**Computed values of mean nearest-neighbour distance and lattice parameter c for crystals of space group P4_222**

The table below lists the mean nearest-neighbour distance and lattice parameter c of 8 crystals of space group P4_222, as calculated with r2SCAN in VASP 6.6.1. The column of mean atomic masses was derived from the formulas, not from the calculations.

```
crystal   mean atomic mass (u)  mean nearest-neighbour distance (Å)  c (Å)
LiAuSb                   108.6                                2.786   6.63
LiMgPdSn                  64.1                                2.772   6.44
CaHF                      20.0                                2.353   5.44
NaInO                     51.3                                2.187   4.89
InAgO                     79.6                                2.127   4.88
InAuO                    109.3                                2.124   4.56
InCuO                     64.8                                1.986   4.42
LiInO                     45.9                                1.954   4.91
```

A tendency can be seen in the table: where the lattice parameter c is larger, the mean nearest-neighbour distance is usually larger too. An exception to this is found in LiInO and InAgO. The lattice parameter c of LiInO is larger (4.91 Å against 4.88 Å), yet its mean nearest-neighbour distance is smaller, at 1.954 Å compared with 2.127 Å.

The series InCuO 4.42 Å, InAgO 4.88 Å, InAuO 4.56 Å may be considered. A single element is replaced by the next one down its group each time, yet no steady trend in lattice parameter c is found. For the 5 crystals that contain indium, the lattice parameter c averages 4.73 Å. The remaining crystals average 6.17 Å. Of the crystals listed, LiAuSb has the largest lattice parameter c (6.63 Å), while InCuO has the smallest lattice parameter c (4.42 Å).